## Calculated band gaps on the k-point mesh of crystals of four elements

We calculated the band gaps on the k-point mesh of 7 crystals of four elements. The method was PBE+U. The calculations ran in VASP 6.6.1. A gap below 0.1 eV counts as zero. Note the difference between the columns. The mean atomic mass follows from the formula, not from the calculations.

```
crystal,structure,mean atomic mass (u),gap on the k-point mesh (eV)
Ba2Eu2As2O,Cmce,106.3,0.82
Gd2Dy2Ni13B4,Cmmm,68.8,0.00
Nd3GdFe3Si8,Pmm2,65.5,0.00
MnCrBiO6,P4_2nm,45.8,0.19
GaInCo2O5,P6_3/mmc,42.5,0.95
Na2V3SbO8,C2/m,32.0,1.69
Li2MnGaF7,Imma,24.7,3.30
```

Crystals with a larger band gap on the k-point mesh mostly have a lower mean atomic mass. The tendency does not hold for Ba2Eu2As2O and Nd3GdFe3Si8. The band gap on the k-point mesh of Ba2Eu2As2O is 0.82 eV, that of Nd3GdFe3Si8 is 0.00 eV. The mean atomic mass of Ba2Eu2As2O is 106.3 u, that of Nd3GdFe3Si8 is 65.5 u, so it is higher for Ba2Eu2As2O.